Crystals of space group I-42m and their calculated maximum zone-centre phonon frequency without LO shift and band gap

For 10 crystals of space group I-42m, I computed the maximum zone-centre phonon frequency without LO shift and band gap with VASP at the PBEsol level, and the results are collected in the following table.

| crystal | max. phonon at Γ, no LO shift (cm⁻¹) | band gap (eV) |
|---|---|---|
| LiInCd2Se4 | 336.74 | 1.11 |
| GaCu2BS4 | 648.08 | 0.70 |
| GaIn3Te4 | 198.30 | 0.00 |
| Al4SbAs2P | 407.88 | 1.08 |
| ZrHf2GeO8 | 738.89 | 4.28 |
| GaAgHg2Te4 | 192.45 | 0.00 |
| KTi2BiO6 | 781.96 | 2.11 |
| CaLi2SiO4 | 869.42 | 5.33 |
| KLi2AsO4 | 774.71 | 4.06 |
| ZrHf2TiS8 | 398.65 | 0.60 |

The mean band gap is 3.94 eV for the 4 crystals that contain oxygen and 0.58 eV for the others. The table shows a general trend of higher maximum zone-centre phonon frequencies without LO shift in crystals with larger band gaps. Compared with GaCu2BS4, LiInCd2Se4 has a larger band gap, 1.11 eV against 0.70 eV. Its maximum zone-centre phonon frequency without LO shift, however, is lower: 336.74 cm⁻¹ for LiInCd2Se4 and 648.08 cm⁻¹ for GaCu2BS4. ZrHf2GeO8 and KTi2BiO6 form another exception. In my results the band gap of ZrHf2GeO8 is 4.28 eV and that of KTi2BiO6 is 2.11 eV, making it the larger band gap of the two. The maximum zone-centre phonon frequency without LO shift of ZrHf2GeO8, however, is 738.89 cm⁻¹, which is lower than the 781.96 cm⁻¹ found for KTi2BiO6.